Below you find the mean nearest-neighbour distance, formation energy and density of 8 crystals that contain lanthanum. None of these values were measured. They were calculated with r2SCAN in the unnamed code. The mean atomic mass is not a calculated result. It follows directly from the chemical formula.

```
crystal     structure  mean nearest-neighbour distance (Å)  formation energy (eV/atom)  mean atomic mass (u)  density (g/cm³)
CaLa3Sn2        P-3m1                                 3.33                     -0.6816                115.70            6.002
LiLa2NiSb4      P-4m2                                 2.92                     -0.9390                103.81            6.867
LaZnSbO        P4/nmm                                 2.56                     -1.9437                 85.51            6.618
La2YO2         I4/mmm                                 2.70                     -2.2641                 79.74            4.494
La2Zr2O7        Fd-3m                                 2.17                     -3.8049                 52.02            6.011
LaScO3           P3m1                                 2.19                     -3.6018                 46.37            5.542
NaLaZr2O6        Amm2                                 2.13                     -3.4313                 44.03            5.200
LaAlO3           P3m1                                 2.03                     -2.9696                 42.78            5.246
```

- Let us start with the mean nearest-neighbour distance. CaLa3Sn2 has the largest mean nearest-neighbour distance in the table, at 3.33 Å. LaAlO3 has the smallest, at 2.03 Å.
- A pattern appears when we sort by mean atomic mass. As the mean atomic mass becomes higher, the mean nearest-neighbour distance mostly becomes larger. Some crystals may break the pattern.
- Take LaZnSbO and La2YO2 as a counterexample. Their mean atomic mass values are 85.51 u and 79.74 u. Their mean nearest-neighbour distance values are 2.56 Å and 2.70 Å. So LaZnSbO has the higher mean atomic mass, but its mean nearest-neighbour distance is smaller.